The net spin moment per atom, surface energy and density of states near the Fermi level of 16 films with (001) faces were calculated with PBE in GPAW 26.7.0, and the results are collected in the following table.

```
crystal,crystal structure,film,net moment per atom (μB),surface energy (J/m²),DOS within 0.2 eV of the Fermi level (states/eV per atom)
CoAs(001),Pnma,5.9 Å,0.000,1.080,0.602
CrSi(001),P2_13,4.6 Å,0.000,1.823,0.635
VO2(001),P4_2/mnm,5.7 Å,0.333,0.976,0.497
Ni3Pd2(001),Immm,20.3 Å,0.560,1.539,1.667
Ni(001),fcc,19.3 Å,0.646,2.260,1.688
MnB(001),Pnma,8.2 Å,0.788,3.236,0.646
MnP(001),Pnma,8.8 Å,0.900,1.951,0.620
MnTe2(001),Fd-3m,8.2 Å,1.016,0.318,0.417
MnGe(001),P2_13,9.5 Å,1.115,1.335,0.693
Co4Ir(001),C2/m,16.1 Å,1.461,2.614,1.372
Co(001),fcc,19.4 Å,1.692,2.520,1.155
Fe3Ni2(001),Immm,6.7 Å,1.887,2.184,1.016
MnFe2CoNi2(001),P2/m,18.3 Å,1.992,1.859,0.670
CrTe(001),rock salt,11.4 Å,2.000,0.311,0.530
MnFeO2(001),I4_1/amd,4.5 Å,2.136,0.380,0.507
Fe(001),bcc,11.3 Å,2.505,2.577,1.202
```

Taking the 4 crystals that contain iron as one group, we find a mean net spin moment per atom of 2.130 μB, and for all other crystals 0.876 μB. The density of states near the Fermi level does not follow the net spin moment per atom in any obvious way here.